# Crystals that contain aluminium: minimum direct gaps

Calculations with PBEsol+D3(BJ) in GPAW provide the minimum direct gaps of the 9 crystals that contain aluminium gathered in the table below. The geometries on which these values rest were obtained earlier by relaxation with r2SCAN. Unlike the other columns, the mean atomic mass requires no calculation of this kind, since it is fixed by the formula alone.

```
crystal,structure,mean atomic mass (u),minimum direct gap (eV)
Al6AsP5,Cm,32.6,1.60
AlGa3B2N6,Cm,28.5,1.61
AlGaIn2S5O,Cm,50.3,0.65
Al3GaSb4,Cc,79.7,0.72
Al2SbAs,R3m,62.7,0.42
Al6SbAsP4,C222,40.2,1.07
AlGaInN3,P2_1,42.3,1.70
AlIn2P3,Cc,58.3,1.35
Al2In2Sb3As,Pmm2,90.5,0.27
```

Of the crystals listed, AlGaInN3 has the largest minimum direct gap, 1.70 eV, and Al2In2Sb3As the smallest, at 0.27 eV. A tendency can be seen between the two properties, in that a larger minimum direct gap usually comes with a lower mean atomic mass.

A departure from this tendency is seen for AlGaInN3 and Al6AsP5. Of the two, AlGaInN3 has the larger minimum direct gap, 1.70 eV compared with 1.60 eV, whereas its mean atomic mass, 42.3 u, is higher than the 32.6 u of Al6AsP5. Averaged over the 4 crystals that contain antimony, the minimum direct gap comes to 0.62 eV, compared with 1.38 eV for the remainder.